# Calculated minimum direct gap, effective hole mass and effective electron mass for crystals that contain lanthanum

For 6 crystals that contain lanthanum, the minimum direct gap, effective hole mass and effective electron mass were computed at the HSE06 level in the unnamed code and are listed here. The crystal structures had been relaxed with r2SCAN before these calculations. The mean atomic mass was not a result of the calculations. It follows from the formula.

| crystal | structure | minimum direct gap (eV) | mean atomic mass (u) | hole mass (mₑ) | electron mass (mₑ) |
|---|---|---|---|---|---|
| La2MgHfO6 | R-3 | 6.34 | 58 | 1.03 | 1.5 |
| La2MgSiO6 | R-3 | 5.62 | 43 | 1.71 | 0.7 |
| LaScSe3 | Pnma | 2.26 | 84 | 0.37 | 0.8 |
| LaInSe3 | Pnma | 1.61 | 98 | 0.42 | 0.4 |
| LaNiBi | half-Heusler | 1.44 | 136 | 0.17 | 0.4 |
| LaYSe3 | Pnma | 2.85 | 93 | 0.43 | 1.1 |

Of the crystals in the table, La2MgSiO6 had the largest effective hole mass (1.71 mₑ) and LaNiBi the smallest effective hole mass (0.17 mₑ). As a tendency, a larger effective hole mass went with a larger minimum direct gap in this table. La2MgSiO6 and La2MgHfO6 went against the tendency. The effective hole mass was larger for La2MgSiO6 (1.71 mₑ) than for La2MgHfO6 (1.03 mₑ), while the minimum direct gap of La2MgSiO6 (5.62 eV) was smaller than that of La2MgHfO6 (6.34 eV). Averaged over the 3 crystals that contain selenium, the effective hole mass was 0.41 mₑ. For the remaining crystals the mean was 0.97 mₑ.